### Table of density, density of states near the Fermi level and mean nearest-neighbour distance for crystals that contain molybdenum

Listed here are density, density of states near the Fermi level and mean nearest-neighbour distance for 10 crystals that contain molybdenum. The values were obtained from calculations with LDA in the unnamed plane-wave code. The mean atomic mass was obtained from the formula, not from the calculations.

| crystal | structure | density (g/cm³) | mean atomic mass (u) | DOS within 0.2 eV of the Fermi level (states/eV per atom) | mean nearest-neighbour distance (Å) |
|---|---|---|---|---|---|
| Co2MoB4 | Immm | 7.756 | 37 | 0.3 | 1.9080 |
| MoC | P6_3/mmc | 7.747 | 54 | 0.3 | 2.0448 |
| MoC2 | P6_222 | 7.891 | 40 | 0.3 | 2.1128 |
| Hf2MoN3 | Immm | 12.806 | 82 | 0.4 | 2.1835 |
| Zr2MoN3 | Immm | 8.116 | 53 | 0.4 | 2.2011 |
| NbMoS4 | P-6m2 | 4.988 | 53 | 0.4 | 2.4135 |
| ReMoS4 | P-6m2 | 6.829 | 68 | 0.5 | 2.3788 |
| W2MoN3 | Immm | 14.331 | 84 | 0.6 | 2.1102 |
| Ni3Mo | Pmmn | 10.152 | 68 | 0.8 | 2.4528 |
| MnMo | CsCl type | 9.939 | 75 | 1.5 | 2.5393 |

Where the density of states near the Fermi level is higher, the mean nearest-neighbour distance is usually larger too. Not all crystals follow this pattern. For W2MoN3, the density of states near the Fermi level is 0.6 states/eV per atom and thus higher than the 0.4 states/eV per atom of Zr2MoN3, while the mean nearest-neighbour distance of W2MoN3 (2.1102 Å) is smaller than that of Zr2MoN3 (2.2011 Å).